## Calculated densities of states near the Fermi level for crystals that contain germanium

For 19 crystals that contain germanium, the densities of states near the Fermi level given here come from LDA calculations run in VASP. All crystal structures are those relaxed with PBE before the present runs. Unlike the other columns, the mean atomic mass follows directly from the formula.

| crystal | mean atomic mass (u) | DOS within 0.2 eV of the Fermi level (states/eV per atom) |
|---|---|---|
| TiSiGe (Imm2) | 49.5 | 0.536 |
| Ni3PdSi2Ge2 (Pm) | 60.5 | 0.299 |
| NiGe (Pnma) | 65.7 | 0.327 |
| MnGaGe (P4/nmm) | 65.8 | 0.718 |
| Pd2SiGe (P2_1/m) | 78.4 | 0.284 |
| V2WGe6 (C222) | 80.2 | 0.521 |
| SrSc2HfGe2 (I4mm) | 83.5 | 1.240 |
| ScTaGe4 (F222) | 86.1 | 0.355 |
| Pd4SiGe (P-6m2) | 87.7 | 0.520 |
| NiPtSiGe (Pmc2_1) | 88.6 | 0.279 |
| WSiGe (Fmm2) | 94.9 | 0.183 |
| SiGe2Pb (P3m1) | 95.1 | 0.164 |
| In3Ge2 (C2/m) | 97.9 | 0.443 |
| SiGePb (Cm) | 102.6 | 0.123 |
| In2Pd3Ge (R-3m) | 103.6 | 0.486 |
| PdWGe (P-62m) | 121.0 | 0.715 |
| Pt2SiGe (P2_1/m) | 122.7 | 0.265 |
| Mn2HgIr4Ge (R-3m) | 144.0 | 0.629 |
| GeSnPb2 (P3m1) | 151.4 | 0.406 |

Knowing the density of states near the Fermi level of a crystal here says little about its mean atomic mass.